# Longitudinal speed of sound, basal-plane phonon-limited resistivity at 300 K and c-axis product of resistivity and mean free path of crystals of space group P4/mmm that contain gold

Calculated values, PBEsol in the unnamed plane-wave code: longitudinal speed of sound, basal-plane phonon-limited resistivity at 300 K and c-axis product of resistivity and mean free path for 12 crystals of space group P4/mmm that contain gold, one row per crystal.

| crystal | longitudinal speed of sound (km/s) | basal-plane phonon-limited resistivity at 300 K (μΩ cm) | c-axis product of resistivity and mean free path (×10⁻¹⁶ Ω m²) |
|---|---|---|---|
| Al3AuRu2 | 5.82 | 6.1 | 24.7 |
| InNi2Au | 4.55 | 13.1 | 16.8 |
| InAuPd2 | 4.31 | 10.6 | 19.7 |
| Y3Zn2Au | 4.04 | 53.8 | 18.8 |
| AuPd | 3.99 | 2.5 | 12.0 |
| NbAu3 | 3.86 | 9.6 | 15.1 |
| InNiAu2 | 3.70 | 14.7 | 9.5 |
| CoAuSn4 | 3.63 | 17.8 | 13.1 |
| InAu2Pd | 3.62 | 11.2 | 9.9 |
| AgAu | 3.59 | 2.3 | 9.8 |
| InCuAu2 | 3.48 | 10.5 | 8.3 |
| AuPdSn4 | 3.25 | 15.8 | 10.7 |

Al3AuRu2 has the highest longitudinal speed of sound in the table (5.82 km/s), and AuPdSn4 has the lowest longitudinal speed of sound (3.25 km/s). The c-axis product of resistivity and mean free path and the longitudinal speed of sound tend to rise together in this table, although a few rows break the pattern. Compare AuPdSn4 and InNiAu2. The c-axis product of resistivity and mean free path of AuPdSn4 is larger (10.7 ×10⁻¹⁶ Ω m² against 9.5 ×10⁻¹⁶ Ω m²), and still its longitudinal speed of sound is lower (3.25 km/s against 3.70 km/s).